## Calculated distance to the site's neighbours, substitution energy and change in volume per atom for vanadium-doped crystals

For 9 vanadium-doped crystals, the distance to the site's neighbours, substitution energy and change in volume per atom were calculated with PET-OMat-S, using UPET 0.3.1. The results are given in the following table.

| crystal | crystal structure | defect | mean distance to neighbours (Å) | substitution energy (eV) | change in volume (%) |
|---|---|---|---|---|---|
| CrIr3 | Cu3Au type | V-doped, cell of 32 atoms | 2.703 | −1.048 | 0.2 |
| TiAl6Mo | C2/m | V-doped, cell of 48 atoms | 2.782 | 0.086 | −0.2 |
| GaN | wurtzite | V-doped, cell of 48 atoms | 1.948 | 0.277 | 0.2 |
| Ta2NbSi6 | C222 | V-doped, cell of 36 atoms | 2.663 | 0.362 | −1.0 |
| Hf2TiC3 | P-3m1 | V-doped, cell of 24 atoms | 2.190 | 0.952 | −1.0 |
| HfTi2CN2 | P-3m1 | V-doped, cell of 24 atoms | 2.181 | 1.244 | −0.7 |
| TiTa3C4 | P4/mmm | V-doped, cell of 32 atoms | 2.200 | 1.306 | −0.5 |
| HfTi2N3 | P-3m1 | V-doped, cell of 24 atoms | 2.161 | 1.555 | −0.6 |
| Zr2HfCN2 | P3m1 | V-doped, cell of 24 atoms | 2.268 | 2.073 | −1.8 |

- As a tendency, the crystals whose substitution energy is higher show a smaller change in volume per atom.
- Against the tendency, V-doped TiTa3C4 shows a higher substitution energy than V-doped Ta2NbSi6 (1.306 eV against 0.362 eV) together with a larger change in volume per atom (−0.5 % against −1.0 %).
- The 4 crystals that contain hafnium have a mean change in volume per atom of −1.0 %. The others have a mean of −0.3 %.